**Crystals that contain rhenium: computed formation energy, density and mean nearest-neighbour distance**

We calculated formation energy, density and mean nearest-neighbour distance for 12 crystals that contain rhenium with PET-MAD-S 1.6 in UPET, and the results are collected in the table below.

| crystal | formation energy (eV/atom) | density (g/cm³) | mean nearest-neighbour distance (Å) |
|---|---|---|---|
| Re2N3F3 (C2) | −0.979 | 7.7 | 1.8440 |
| CsRbRe2N4F4 (C2) | −1.259 | 5.4 | 1.9844 |
| ThReB4 (Cmmm) | −0.626 | 11.7 | 2.0145 |
| Re2C (P6_3/mmc) | −0.120 | 18.4 | 2.1558 |
| YRe2GeC (Cmcm) | −0.382 | 11.4 | 2.2064 |
| Re3WTe4S4 (R3m) | −0.489 | 8.9 | 2.4878 |
| ReGe2 (I4/mmm) | 0.286 | 12.4 | 2.6824 |
| TiTaRe2 (P2/m) | −0.314 | 15.9 | 2.6901 |
| TaRe2 (I4/mmm) | −0.176 | 19.5 | 2.7175 |
| ScRe2 (P6_3/mmc) | −0.405 | 13.6 | 2.7187 |
| HfVRe (Imma) | −0.413 | 13.9 | 2.7354 |
| YRe2 (P6_3/mmc) | −0.246 | 13.6 | 2.8355 |

- In most cases a higher formation energy goes along with a higher density.
- The trend breaks for ReGe2 and TiTaRe2. With 0.286 eV/atom against −0.314 eV/atom, the formation energy of ReGe2 is higher, while its density of 12.4 g/cm³ is lower than the 15.9 g/cm³ of TiTaRe2.
- The same kind of exception shows up for YRe2GeC and HfVRe. Although YRe2GeC has the higher formation energy of the two (−0.382 eV/atom vs. −0.413 eV/atom), its density of 11.4 g/cm³ is lower than the 13.9 g/cm³ of HfVRe.
- For density, the range runs from 5.4 g/cm³ for CsRbRe2N4F4 up to 19.5 g/cm³ for TaRe2.